Here are 8 films with (001) faces, each with its surface energy and mean nearest-neighbour distance as calculated using EAM in LAMMPS.

| crystal | crystal structure | film | surface energy (J/m²) | mean nearest-neighbour distance (Å) |
|---|---|---|---|---|
| Fe2Co(001) | Fmmm | 5.9 Å | 1.5 | 2.4603 |
| Ni(001) | fcc | 8.8 Å | 1.9 | 2.4862 |
| Ta(001) | bcc | 4.9 Å | 2.3 | 2.8028 |
| Nb(001) | bcc | 9.9 Å | 2.4 | 2.7623 |
| WMo(001) | Imma | 8.9 Å | 2.4 | 2.7102 |
| Co(001) | fcc | 8.8 Å | 2.4 | 2.4596 |
| Mo(001) | bcc | 11.0 Å | 2.5 | 2.7218 |
| TiW4(001) | C2/m | 8.2 Å | 2.9 | 2.6822 |

Knowing the surface energy of a crystal in this table tells one little about its mean nearest-neighbour distance. The mean nearest-neighbour distance spans the range from 2.4596 Å for Co(001) to 2.8028 Å for Ta(001).